The table lists the maximum atomic spin moment, longitudinal speed of sound and mean nearest-neighbour distance of 11 crystals of space group I4/mmm. All values were calculated with PBE in VASP.

<table>
<tr><th>crystal</th><th>max. spin moment of an atom (μB)</th><th>longitudinal speed of sound (km/s)</th><th>mean nearest-neighbour distance (Å)</th></tr>
<tr><td>Fe2Ni</td><td>2.530</td><td>5.253</td><td>2.49</td></tr>
<tr><td>Ni</td><td>0.149</td><td>5.797</td><td>2.48</td></tr>
<tr><td>Ni2Pd</td><td>0.717</td><td>5.281</td><td>2.52</td></tr>
<tr><td>MnSi2</td><td>1.035</td><td>8.247</td><td>2.43</td></tr>
<tr><td>Na2NiO2</td><td>1.279</td><td>4.260</td><td>1.96</td></tr>
<tr><td>FeCo4</td><td>2.575</td><td>5.994</td><td>2.46</td></tr>
<tr><td>AlFe2W</td><td>1.040</td><td>5.938</td><td>2.54</td></tr>
<tr><td>Mn</td><td>1.904</td><td>5.825</td><td>2.51</td></tr>
<tr><td>TiAl2Co2</td><td>1.328</td><td>6.516</td><td>2.53</td></tr>
<tr><td>CrN</td><td>2.339</td><td>8.457</td><td>2.06</td></tr>
<tr><td>Fe</td><td>1.565</td><td>6.368</td><td>2.42</td></tr>
</table>

The longitudinal speed of sound does not follow the maximum atomic spin moment in any clear way. Neither rises nor falls with the other. The range of the longitudinal speed of sound runs from 4.260 km/s for Na2NiO2 to 8.457 km/s for CrN.